We calculated the effective hole mass and minimum direct gap of 11 crystals that contain oxygen. The method was PBEsol. The calculations ran in Quantum ESPRESSO.

| crystal | structure | hole mass (mₑ) | minimum direct gap (eV) |
|---|---|---|---|
| LiCoO2 | R-3m | 3.8 | 0.922 |
| HfTi3O8 | C2/m | 2.6 | 1.963 |
| HfCd4SiO8 | P2/m | 2.5 | 1.235 |
| ZrMoO5 | Pm | 1.9 | 1.129 |
| NaTlO | P6_3mc | 1.5 | 1.572 |
| KTaO3 | Pnma | 1.5 | 1.700 |
| GeSn3O8 | Cmmm | 1.4 | 0.836 |
| SrCaO4 | I422 | 1.1 | 3.025 |
| AlBi3O6 | Imm2 | 0.9 | 1.668 |
| Pb2OF2 | Cmmm | 0.7 | 1.516 |
| LaHfNO2 | Pmma | 0.6 | 1.268 |

LiCoO2 has the largest effective hole mass, with 3.8 mₑ. LaHfNO2 has the smallest, with 0.6 mₑ. For these crystals, knowing the minimum direct gap does not help to guess the effective hole mass.